Calculations with PBEsol in VASP gave the electron affinity, band gap and surface energy of 10 films that contain magnesium, which are collected in the table below.

\begin{tabular}{lrrrrr}
\hline
crystal & crystal structure & film & electron affinity (eV) & band gap (eV) & surface energy (J/m²) \\
\hline
Mg2ZnO3(001) & I4/mmm & 19.0 Å & 2.316 & 2.161 & 0.97 \\
Mg2Si(111) & antifluorite & 3.7 Å & 2.825 & 0.756 & 0.72 \\
La2MgTiO6(11-20) & R-3 & 8.4 Å & 2.837 & 3.137 & 1.09 \\
Mg2Zn3S5(11-20) & R3m & 3.9 Å & 3.258 & 3.099 & 0.45 \\
Mg2SeS(100) & Pmmn & 3.8 Å & 3.475 & 1.903 & 0.66 \\
MgCd3Te4(11-20) & R3m & 6.9 Å & 3.654 & 1.706 & 0.32 \\
Mg3HgTe2S2(11-20) & P3m1 & 10.8 Å & 3.715 & 1.533 & 0.26 \\
MgGeN2(11-20) & P3m1 & 16.0 Å & 4.063 & 0.572 & 1.11 \\
MgGeO3(100) & C2/m & 5.3 Å & 4.643 & 1.868 & 0.87 \\
MgTaNbO6(100) & P-42\_1m & 9.5 Å & 5.150 & 2.851 & 1.08 \\
\hline
\end{tabular}

Within this table, the surface energy showed no consistent dependence on the band gap. Of the crystals in the table, MgGeN2(11-20) had the highest surface energy, at 1.11 J/m², and Mg3HgTe2S2(11-20) the lowest, at 0.26 J/m².